Surface energy and maximum atomic spin moment across films with (110) faces, as calculated

Using PBE as implemented in GPAW, we computed the surface energy and maximum atomic spin moment of 8 films with (110) faces, and the table shows them side by side.

```
crystal       crystal structure    film  surface energy (J/m²)  max. spin moment of an atom (μB)
CoGe(110)             CsCl type   8.3 Å                  0.906                               0.7
MnO(110)              rock salt   9.4 Å                  1.073                               4.3
CoCu2Ag(110)             P4/mmm   3.8 Å                  1.289                               1.8
MnCoSb(110)        half-Heusler   6.2 Å                  1.432                               3.6
NiPt(110)                P4/mmm  15.4 Å                  2.026                               0.8
Co2NiIr(110)               Pmmm   8.4 Å                  2.034                               1.8
MnGaCo2(110)            Heusler   8.1 Å                  2.131                               3.2
FeNi(110)                P4/mmm   8.9 Å                  2.352                               2.9
```

Across the table, surface energies run from 0.906 J/m² for CoGe(110) to 2.352 J/m² for FeNi(110). As far as this table goes, maximum atomic spin moment and surface energy appear unrelated. Splitting the table helps: the 3 entries that contain nickel average 2.137 J/m² in surface energy, the remaining ones 1.366 J/m².